**Crystals with the bcc structure: density and lattice parameter a**

So what we're looking at is density and lattice parameter a for 13 crystals with the bcc structure, all calculated with MACE-MPA-0 in MACE.

| crystal | density (g/cm³) | a (Å) |
|---|---|---|
| K | 0.868 | 5.31 |
| Sr | 2.687 | 4.77 |
| Ca | 1.592 | 4.37 |
| La | 5.976 | 4.26 |
| Pb | 10.928 | 3.98 |
| Hg | 11.207 | 3.90 |
| Sb | 7.541 | 3.77 |
| Hf | 13.091 | 3.56 |
| Ta | 16.442 | 3.32 |
| Ag | 9.810 | 3.32 |
| Nb | 8.454 | 3.32 |
| Pt | 20.153 | 3.18 |
| Ir | 20.701 | 3.14 |

A crystal with a higher density here usually has a smaller lattice parameter a, though it isn't a strict rule. If you compare Hg with Nb, it goes against the trend. Hg has the higher density (11.207 g/cm³ against 8.454 g/cm³), and still its lattice parameter a (3.90 Å) is larger than that of Nb (3.32 Å). Among these crystals, K has the largest lattice parameter a, 5.31 Å, while Ir has the smallest, 3.14 Å.